# Crystals that contain sulfur: mean nearest-neighbour distance and density

In Quantum ESPRESSO, with PBE+U, the mean nearest-neighbour distance and density were calculated for 8 crystals that contain sulfur, and the table reports the results. Mean atomic masses in the table follow directly from the formulas and are not results of the calculations.

| crystal | structure | mean atomic mass (u) | mean nearest-neighbour distance (Å) | density (g/cm³) |
|---|---|---|---|---|
| ZnHgS2 | P3m1 | 83 | 2.42 | 5.841 |
| ZnCdSeS | Pmm2 | 72 | 2.47 | 4.841 |
| MgZnCd2Se2S2 | Fmm2 | 67 | 2.48 | 4.359 |
| Zn4SeS3 | P-43m | 55 | 2.38 | 4.298 |
| ZnS | zinc blende | 49 | 2.36 | 3.985 |
| Zn3BeS4 | P-43m | 42 | 2.23 | 3.700 |
| ZnBeS2 | R3m | 35 | 2.17 | 3.311 |
| Ca2Ti2SO5 | Amm2 | 29 | 2.02 | 3.306 |

The largest mean nearest-neighbour distance in the table belongs to MgZnCd2Se2S2 (2.48 Å), the smallest to Ca2Ti2SO5 (2.02 Å). Taken over the whole table, a larger mean nearest-neighbour distance is mostly found together with a higher mean atomic mass. An exception is ZnHgS2 against MgZnCd2Se2S2: ZnHgS2 has the higher mean atomic mass of the two (83 u against 67 u), yet its mean nearest-neighbour distance of 2.42 Å is smaller than that of MgZnCd2Se2S2 (2.48 Å).